The table covers 19 crystals of space group P1. Their longitudinal speed of sound and density were not measured but calculated, using PET-MAD-S 1.6 as implemented in UPET.

\begin{tabular}{lrr}
\hline
crystal & longitudinal speed of sound (km/s) & density (g/cm³) \\
\hline
ZnAg2GeTe2Se2 & 3.4 & 5.77 \\
Ba2Se3S & 3.3 & 4.60 \\
Al2Ga3InAs2N4 & 6.4 & 5.47 \\
Al3GaPN3 & 8.7 & 3.67 \\
ScAlCu2SeS3 & 5.1 & 3.83 \\
ZrW3O8 & 6.2 & 10.10 \\
Hg2GeSnSb3P & 3.3 & 6.69 \\
Sn4Se7S & 2.6 & 4.71 \\
ZrHf3SiCN2 & 5.4 & 10.20 \\
AlTlCu2SeS3 & 4.5 & 5.26 \\
Mg2Zn2TeSeS2 & 4.6 & 3.86 \\
MgIn2SnAs4 & 4.1 & 4.96 \\
TaNbPN & 6.4 & 9.77 \\
ScGa4In3N8 & 6.5 & 6.11 \\
Si4Ge4SnPb3 & 3.8 & 5.94 \\
ZnCu2SiSe3S & 4.7 & 5.01 \\
Cd4HgTe4Se & 3.1 & 6.06 \\
Al5Ga3P4N4 & 7.8 & 3.62 \\
ZnBePb2As4 & 3.9 & 6.53 \\
\hline
\end{tabular}

Across these crystals, the longitudinal speed of sound and the density varied without any clear relation to each other. The 4 crystals that contain gallium had a mean longitudinal speed of sound of 7.3 km/s, the others one of 4.3 km/s.

Whether every crystal in this data set can be made was not shown by these calculations. Some are known only on paper.